The following table holds calculated values. It gives the maximum shift of a host atom, defect formation energy, gap between filled and empty levels and outward shift of the neighbours for 8 point defects in crystals that contain selenium. The calculations used PBEsol in GPAW.

| crystal | crystal structure | defect | max. shift of a host atom (Å) | defect formation energy (eV) | gap between filled and empty levels (eV) | mean outward shift of neighbours (Å) |
|---|---|---|---|---|---|---|
| GeSeS | – | Se-on-Ge antisite, sheet, cell of 36 atoms | 0.107 | 1.022 | 0.000 | 0.073 |
| SeS | C2 | Se-on-S antisite (site 2 of 2), cell of 24 atoms | 0.057 | -0.141 | 0.931 | 0.044 |
| NaLiY2Se4 | C2/m | Li vacancy, cell of 31 atoms | 0.061 | 3.075 | 0.000 | 0.043 |
| SnSeS | – | Se-on-S antisite (site 2 of 3), sheet, cell of 27 atoms | 0.023 | 0.152 | 0.845 | 0.009 |
| Al5Ga3Te4Se4 | – | Al-on-Ga antisite (next to 1 Al and 3 Se), sheet, cell of 32 atoms | 0.070 | -0.131 | 1.302 | -0.006 |
| Ga5CuSe8 | P-42m | Cu-on-Ga antisite (site 2 of 2), cell of 28 atoms | 0.076 | 1.321 | 0.000 | -0.047 |
| W2SnSe2S4 | – | Sn-on-Se antisite (8-fold site), sheet, cell of 27 atoms | 0.615 | 1.942 | 0.222 | -0.057 |
| Ge4TeSeS2 | – | Ge-on-Te antisite, sheet, cell of 32 atoms | 0.223 | 1.869 | 0.000 | -0.183 |

The table shows a tendency. The gap between filled and empty levels mostly falls as the defect formation energy grows. Compare the Sn-on-Se antisite in W2SnSe2S4 with the Se-on-Ge antisite in GeSeS. The defect formation energy is higher for the Sn-on-Se antisite in W2SnSe2S4 (1.942 eV against 1.022 eV). The gap between filled and empty levels is larger for the Sn-on-Se antisite in W2SnSe2S4 (0.222 eV against 0.000 eV). This runs against the tendency.

These defects are uncharged. Their energies refer to atoms exchanged with the pure elements.